## Table of Young's modulus, maximum zone-centre phonon frequency without LO shift and transverse speed of sound for crystals of space group Cmcm

This table gives 13 crystals of space group Cmcm with their Young's modulus, maximum zone-centre phonon frequency without LO shift and transverse speed of sound, calculated in VASP with PBEsol.

| crystal | Young's modulus (GPa) | max. phonon at Γ, no LO shift (cm⁻¹) | transverse speed of sound (km/s) |
|---|---|---|---|
| LaPt | 67.6 | 131 | 1.5 |
| K2AuBi | 19.8 | 155 | 1.1 |
| YGa | 113.3 | 205 | 2.8 |
| K2AuAs | 28.5 | 216 | 1.5 |
| CaGe | 89.0 | 223 | 3.1 |
| HfNi | 96.3 | 227 | 1.7 |
| K2AgP | 32.8 | 302 | 2.0 |
| Ti3Ru | 161.2 | 309 | 3.0 |
| SrSi | 80.4 | 353 | 3.0 |
| LiTi2N3 | 187.6 | 790 | 4.5 |
| VAlB | 336.2 | 862 | 5.6 |
| ScVO4 | 118.1 | 936 | 3.7 |
| TaSbO5 | 206.0 | 966 | 3.4 |

Maximum zone-centre phonon frequency without LO shift is highest for TaSbO5 (966 cm⁻¹) and lowest for LaPt (131 cm⁻¹). On the whole, transverse speed of sound follows maximum zone-centre phonon frequency without LO shift: the higher the maximum zone-centre phonon frequency without LO shift, the higher the transverse speed of sound, with exceptions. One exception: the maximum zone-centre phonon frequency without LO shift of HfNi is higher than that of YGa, 227 cm⁻¹ against 205 cm⁻¹, yet its transverse speed of sound, 1.7 km/s, is lower than 2.8 km/s.